## Density of states near the Fermi level and work function computed for films that contain germanium

This entry recorded the density of states near the Fermi level and work function of 7 films that contain germanium. All values were calculated at the rev-vdW-DF2 level with VASP. The crystal structures had been relaxed beforehand with PBEsol.

<table>
<tr><th>crystal</th><th>crystal structure</th><th>film</th><th>DOS within 0.2 eV of the Fermi level (states/eV per atom)</th><th>work function (eV)</th></tr>
<tr><td>Li2AgGe(110)</td><td>Heusler</td><td>8.7 Å</td><td>0.38</td><td>3.61</td></tr>
<tr><td>ThCu2Ge2(100)</td><td>–</td><td>8 Å, Cu at the surface</td><td>0.51</td><td>4.26</td></tr>
<tr><td>TiGe2(100)</td><td>Fddd</td><td>5.0 Å</td><td>0.75</td><td>4.21</td></tr>
<tr><td>TaGe2(0001)</td><td>P6_222</td><td>9.0 Å</td><td>0.84</td><td>4.56</td></tr>
<tr><td>Ge2SnPb(100)</td><td>Pmn2_1</td><td>6.6 Å</td><td>0.39</td><td>4.81</td></tr>
<tr><td>PdPtSiGe(100)</td><td>Pmn2_1</td><td>5.4 Å</td><td>0.45</td><td>4.85</td></tr>
<tr><td>Si2GeC(11-20)</td><td>P3m1</td><td>5.2 Å</td><td>0.50</td><td>5.29</td></tr>
</table>

The highest density of states near the Fermi level was calculated for TaGe2(0001), at 0.84 states/eV per atom, and the lowest density of states near the Fermi level for Li2AgGe(110), at 0.38 states/eV per atom. No clear relation between the work function and the density of states near the Fermi level appeared in this table. ThCu2Ge2(100) and TiGe2(100) had nearly the same work function, 4.26 eV and 4.21 eV, but clearly different values of density of states near the Fermi level, 0.51 states/eV per atom and 0.75 states/eV per atom.